For 13 crystals with the half-Heusler structure I computed the heat capacity at 300 K and lattice parameter a with PBEsol in VASP. The table gives the results.

| crystal | isobaric heat capacity at 300 K (J/(K·mol of atoms)) | a (Å) |
|---|---|---|
| RbKTe | 25.5 | 8.2804 |
| MgAgSn | 24.8 | 6.4415 |
| ScPdSb | 23.9 | 6.2938 |
| MgNiBi | 24.6 | 6.1792 |
| ScCuSn | 24.0 | 6.1504 |
| ZrPtSi | 23.1 | 6.0717 |
| ZrPdSi | 23.0 | 6.0355 |
| MgNiSb | 24.1 | 6.0137 |
| LiGaGe | 23.2 | 5.9377 |
| HfNiGe | 23.5 | 5.7833 |
| RuWSi | 22.5 | 5.7742 |
| HfNiSi | 22.6 | 5.7203 |
| CoPtSi | 22.6 | 5.5310 |

The highest heat capacity at 300 K I found is that of RbKTe (25.5 J/(K·mol of atoms)). The lowest heat capacity at 300 K is that of RuWSi (22.5 J/(K·mol of atoms)). In general, where the lattice parameter a is larger, the heat capacity at 300 K tends to be higher too.

Compared with HfNiGe, ZrPdSi has a larger lattice parameter a (6.0355 Å against 5.7833 Å) and still a heat capacity at 300 K that is lower (23.0 J/(K·mol of atoms) against 23.5 J/(K·mol of atoms)). I find a further exception in MgNiSb and ScPdSb. For MgNiSb I get a lattice parameter a of 6.0137 Å and a heat capacity at 300 K of 24.1 J/(K·mol of atoms), whereas ScPdSb, with the larger lattice parameter a of 6.2938 Å, has a heat capacity at 300 K of 23.9 J/(K·mol of atoms), which is lower. Taking the 5 crystals that contain silicon separately, I get a mean heat capacity at 300 K of 22.8 J/(K·mol of atoms). The other crystals average 24.2 J/(K·mol of atoms).